### Computed lattice parameter b, lattice parameter c and Fermi velocity for a set of crystals of space group Pmmm

This table gives lattice parameter b, lattice parameter c and Fermi velocity for 14 crystals of space group Pmmm. The values are not measured. They were calculated with vdW-DF-cx, using SIESTA.

```json
[
  {"crystal": "Mn2NiPt", "b (Å)": 3.175, "c (Å)": 5.800, "mean Fermi velocity (×10⁵ m/s)": 4.03},
  {"crystal": "Zn2NiCu", "b (Å)": 3.298, "c (Å)": 5.414, "mean Fermi velocity (×10⁵ m/s)": 6.84},
  {"crystal": "FeCoNiPd", "b (Å)": 3.600, "c (Å)": 3.703, "mean Fermi velocity (×10⁵ m/s)": 3.47},
  {"crystal": "FeCoCuPd", "b (Å)": 3.638, "c (Å)": 3.836, "mean Fermi velocity (×10⁵ m/s)": 3.00},
  {"crystal": "FeCoPdRh", "b (Å)": 3.760, "c (Å)": 3.762, "mean Fermi velocity (×10⁵ m/s)": 3.10},
  {"crystal": "NiPdPtRu", "b (Å)": 3.781, "c (Å)": 3.793, "mean Fermi velocity (×10⁵ m/s)": 2.99},
  {"crystal": "MnNiPdPt", "b (Å)": 3.805, "c (Å)": 3.829, "mean Fermi velocity (×10⁵ m/s)": 3.17},
  {"crystal": "FeNiPdPt", "b (Å)": 3.808, "c (Å)": 3.829, "mean Fermi velocity (×10⁵ m/s)": 3.13},
  {"crystal": "InCuAgRh", "b (Å)": 3.846, "c (Å)": 4.183, "mean Fermi velocity (×10⁵ m/s)": 6.86},
  {"crystal": "InCuAgIr", "b (Å)": 3.926, "c (Å)": 4.135, "mean Fermi velocity (×10⁵ m/s)": 6.79},
  {"crystal": "InCuAgRu", "b (Å)": 3.929, "c (Å)": 4.167, "mean Fermi velocity (×10⁵ m/s)": 3.25},
  {"crystal": "InCuAgPt", "b (Å)": 3.960, "c (Å)": 4.137, "mean Fermi velocity (×10⁵ m/s)": 7.95},
  {"crystal": "MnFeCoPd", "b (Å)": 4.071, "c (Å)": 4.128, "mean Fermi velocity (×10⁵ m/s)": 3.10},
  {"crystal": "TaNbW2", "b (Å)": 4.536, "c (Å)": 4.560, "mean Fermi velocity (×10⁵ m/s)": 6.84}
]
```

Crystals with a larger lattice parameter c mostly have a higher Fermi velocity as well. This is a tendency, not a strict rule. Compare Mn2NiPt and InCuAgPt. Mn2NiPt has the larger lattice parameter c, 5.800 Å against 4.137 Å. Its Fermi velocity, however, is lower: 4.03 ×10⁵ m/s against 7.95 ×10⁵ m/s.